For 9 crystals of space group P3m1, the density of states near the Fermi level and Fermi velocity were calculated in GPAW with PBE. The results are tabulated here. Structures: relaxed with PBEsol before these calculations. Mean atomic mass is taken from the formula, not from the calculations.

| crystal | DOS within 0.2 eV of the Fermi level (states/eV per atom) | mean Fermi velocity (×10⁵ m/s) | mean atomic mass (u) |
|---|---|---|---|
| MnFeNi | 1.3 | 2.8 | 56.5 |
| MnNiPt | 1.2 | 3.0 | 102.9 |
| CoCuPt | 0.9 | 3.7 | 105.9 |
| CuBiS2 | 0.6 | 3.8 | 84.2 |
| NiAuPdSn | 0.5 | 4.8 | 120.2 |
| CuBiTe2 | 0.4 | 4.1 | 131.9 |
| Ga2SbN | 0.4 | 5.7 | 68.8 |
| AlAuTe2 | 0.3 | 3.2 | 119.8 |
| InBSb2 | 0.2 | 4.9 | 92.3 |

MnFeNi has the highest density of states near the Fermi level in the table (1.3 states/eV per atom), and InBSb2 has the lowest density of states near the Fermi level (0.2 states/eV per atom). In most cases, the Fermi velocity is lower where the density of states near the Fermi level is higher. NiAuPdSn runs against this: its density of states near the Fermi level is higher than that of AlAuTe2 (0.5 states/eV per atom against 0.3 states/eV per atom), yet its Fermi velocity is higher (4.8 ×10⁵ m/s against 3.2 ×10⁵ m/s). Of the listed crystals, 3 contain nickel. Their mean density of states near the Fermi level is 1.0 states/eV per atom, against 0.5 states/eV per atom for the remainder.